# Calculated densities across crystals of space group Pmm2 that contain nickel

For 6 crystals of space group Pmm2 that contain nickel, we calculate the densities with r2SCAN, running the calculations in the unnamed code, and collect the results in the table below. We take the mean atomic mass straight from each formula rather than from the calculations.

| crystal | density (g/cm³) | mean atomic mass (u) |
|---|---|---|
| Ni2SiGe | 7.446 | 54.53 |
| MnFe3CoNi3 | 8.220 | 57.19 |
| In4Ni6AgPd | 8.677 | 85.48 |
| Fe3CoNi4Pd4 | 9.797 | 73.91 |
| Ti2TaNi6Pt3 | 12.974 | 101.17 |
| In4Ni6CuPd | 8.544 | 81.78 |

Crystals with a higher mean atomic mass mostly have a higher density as well. The trend does not hold for In4Ni6AgPd and Fe3CoNi4Pd4. The mean atomic mass of In4Ni6AgPd (85.48 u) exceeds that of Fe3CoNi4Pd4 (73.91 u), while the density of In4Ni6AgPd (8.677 g/cm³) is lower than the 9.797 g/cm³ of Fe3CoNi4Pd4. Why is In4Ni6AgPd less dense than Fe3CoNi4Pd4 when its atoms are heavier? Its volume per atom of 16.36 Å³ exceeds the 12.53 Å³ of Fe3CoNi4Pd4, and since density is mean atomic mass divided by volume per atom, this accounts for it. No crystal here has a density above that of Ti2TaNi6Pt3, 12.974 g/cm³, and none falls below that of Ni2SiGe, 7.446 g/cm³.